We calculated c-axis thermal expansion coefficient at 300 K and elastic constant C12 for 19 crystals that contain boron with PET-OMAD-S, running UPET 0.3.1. The values follow.

| crystal | structure | c-axis thermal expansion coefficient at 300 K (×10⁻⁶/K) | C12 (GPa) |
|---|---|---|---|
| CaGeBH | P3m1 | -22 | 19.59 |
| B2AsN | P-4m2 | -8 | 84.60 |
| B3AsN2 | I-4m2 | 0 | 106.15 |
| AlB2SbP2 | P3m1 | 1 | 62.26 |
| BAs | wurtzite | 1 | 81.54 |
| GaB2P3 | P3m1 | 1 | 61.71 |
| AlB2N3 | P3m1 | 1 | 161.60 |
| AlBPN | R3m | 2 | 86.43 |
| BN | wurtzite | 2 | 163.54 |
| AlGaBP3 | P3m1 | 3 | 56.40 |
| ReB2 | P6_3/mmc | 4 | 129.83 |
| BP | wurtzite | 5 | 80.84 |
| OsB2 | P6_3/mmc | 5 | 165.83 |
| GaBSb2 | P-4m2 | 5 | 28.56 |
| VB2 | P6/mmm | 8 | 128.04 |
| AlBSbN | R3m | 9 | 76.95 |
| AlBAs2 | P-4m2 | 9 | 34.10 |
| InBAsN | R3m | 14 | 66.73 |
| AlB2 | P6/mmm | 19 | 97.27 |

Knowing the elastic constant C12 of a crystal here says little about its c-axis thermal expansion coefficient at 300 K. For BN 2 ×10⁻⁶/K, BP 5 ×10⁻⁶/K, BAs 1 ×10⁻⁶/K, which differ only in one element from the same group, the c-axis thermal expansion coefficient at 300 K follows no single direction.

Calculations of this kind do not establish that all of these crystals can be made. Some exist only on paper.